The 11 crystals that contain aluminium in the table below were calculated with PBEsol in VASP, and for each we give the product of resistivity and mean free path, mean nearest-neighbour distance and elastic constant C12.

| crystal | resistivity × mean free path (×10⁻¹⁶ Ω m²) | mean nearest-neighbour distance (Å) | C12 (GPa) |
|---|---|---|---|
| Al3Co (Cu3Au type) | 11.324 | 2.6604 | 95.4 |
| Li2TiAl (Heusler) | 14.511 | 2.6590 | 45.0 |
| AlCu2Mo3 (P4/mmm) | 10.219 | 2.6331 | 128.0 |
| Al3W2 (I4/mmm) | 12.224 | 2.6470 | 165.7 |
| AlCuIr2 (P3m1) | 9.833 | 2.5812 | 154.9 |
| Al3Ru2 (I4/mmm) | 16.764 | 2.5380 | 134.9 |
| ScAl (CsCl type) | 20.057 | 2.8977 | 74.2 |
| AlFe2Si (Heusler) | 7.445 | 2.4042 | 160.4 |
| BaAlSi (P-6m2) | 20.253 | 2.8305 | 35.5 |
| Al4CuMo (I4/mmm) | 23.822 | 2.5747 | 91.8 |
| Al3CoNiPt (P4mm) | 12.016 | 2.4970 | 141.2 |

Crystals with a larger product of resistivity and mean free path mostly show a lower elastic constant C12, although not every pair need follow this. The trend does not hold for Al3W2 and AlCu2Mo3. Although the product of resistivity and mean free path of Al3W2 is larger (12.224 ×10⁻¹⁶ Ω m² versus 10.219 ×10⁻¹⁶ Ω m²), its elastic constant C12 (165.7 GPa) is higher than that of AlCu2Mo3 (128.0 GPa). A second exception is Al3Ru2, which has a larger product of resistivity and mean free path than Al3Co (16.764 ×10⁻¹⁶ Ω m² against 11.324 ×10⁻¹⁶ Ω m²), yet its elastic constant C12 is higher than that of Al3Co (134.9 GPa against 95.4 GPa). Of all the entries, Al4CuMo reaches the largest product of resistivity and mean free path (23.822 ×10⁻¹⁶ Ω m²), while AlFe2Si has the smallest product of resistivity and mean free path (7.445 ×10⁻¹⁶ Ω m²).